### Crystals that contain sulfur: formation energy, density and mean nearest-neighbour distance

Below you will find 8 crystals that contain sulfur. Their formation energy, density and mean nearest-neighbour distance were computed with rev-vdW-DF2 in Quantum ESPRESSO. We list the mean atomic mass for reference. It is obtained from the formula alone. Calculations of this kind do not tell us whether all of these crystals can actually be made. Some of them exist only on paper.

```
crystal    structure  formation energy (eV/atom)  density (g/cm³)  mean nearest-neighbour distance (Å)  mean atomic mass (u)
GeSb2S4        I-4m2                     -0.2582            4.562                                 2.71                    63
WSn2S6         P-3m1                     -0.4848            5.341                                 2.53                    68
Ge2BiSbS5       P3m1                     -0.3813            5.130                                 2.71                    71
Si2PbS            Cm                      0.0413            4.935                                 2.40                    74
SnBiSbS4         R3m                     -0.4488            5.463                                 2.79                    83
Sb3AsSeS2         Cm                     -0.0574            4.984                                 2.44                    83
Ge3PbTe3S         Pm                     -0.1787            6.276                                 2.69                   105
Pb8Se7S         Pmmm                     -0.5817            8.030                                 3.05                   140
```

Crystals with a larger mean nearest-neighbour distance tend to have a lower formation energy, though not in every case. An example that breaks the pattern: GeSb2S4 (mean nearest-neighbour distance 2.71 Å, formation energy -0.2582 eV/atom) and WSn2S6 (mean nearest-neighbour distance 2.53 Å, formation energy -0.4848 eV/atom). Although the mean nearest-neighbour distance of GeSb2S4 is larger, its formation energy is higher. Among these crystals, Pb8Se7S has the largest mean nearest-neighbour distance (3.05 Å) and Si2PbS the smallest (2.40 Å).